# Comparing crystals of space group P-3m1 by bulk modulus, Poisson's ratio, elastic constant C33 and Debye temperature

Here we collect 17 crystals of space group P-3m1 and their bulk modulus, Poisson's ratio, elastic constant C33 and Debye temperature. Every value was calculated with SevenNet-0, using SevenNet 0.13.0.

| crystal | bulk modulus (GPa) | Poisson's ratio | C33 (GPa) | elastic Debye temperature (K) |
|---|---|---|---|---|
| Pb3SeS2 | 46.8 | 0.30 | 63.39 | 185 |
| SnPb2S3 | 50.3 | 0.31 | 64.96 | 201 |
| Ba3SeO2 | 54.6 | 0.32 | 87.14 | 229 |
| SrPb2F6 | 60.8 | 0.31 | 90.42 | 258 |
| MnCr2As3 | 67.2 | 0.29 | 98.78 | 295 |
| VMnAs2 | 84.3 | 0.35 | 115.17 | 269 |
| Sr2CaO3 | 85.9 | 0.24 | 157.93 | 451 |
| Sc3C2Cl | 115.8 | 0.26 | 190.78 | 572 |
| Co2PtSi6 | 163.5 | 0.44 | 197.75 | 249 |
| LaLuSc2O6 | 150.7 | 0.33 | 208.28 | 439 |
| Nb2SnO6 | 143.7 | 0.31 | 209.92 | 459 |
| Ni2IrSi6 | 161.7 | 0.47 | 224.45 | 166 |
| MnFe2Ni9 | 179.8 | 0.35 | 277.68 | 389 |
| Ti3SnPb2O9 | 171.2 | 0.29 | 283.20 | 482 |
| Al6Co2NiRu3 | 197.0 | 0.38 | 307.92 | 394 |
| NiRu2 | 290.3 | 0.44 | 364.22 | 257 |
| Hf2TiCN2 | 306.4 | 0.32 | 438.46 | 510 |

In terms of elastic constant C33, Pb3SeS2 sits at the low end with 63.39 GPa and Hf2TiCN2 at the high end with 438.46 GPa. There is a rough trend that the bulk modulus is higher where the elastic constant C33 is higher.

The trend breaks for Nb2SnO6 and Co2PtSi6. Nb2SnO6 has an elastic constant C33 of 209.92 GPa and Co2PtSi6 one of 197.75 GPa, yet the bulk modulus is 143.7 GPa for Nb2SnO6 and 163.5 GPa for Co2PtSi6, so lower for Nb2SnO6. Averaged over the 4 crystals that contain nickel, the elastic constant C33 is 293.57 GPa. For the rest it is 169.71 GPa.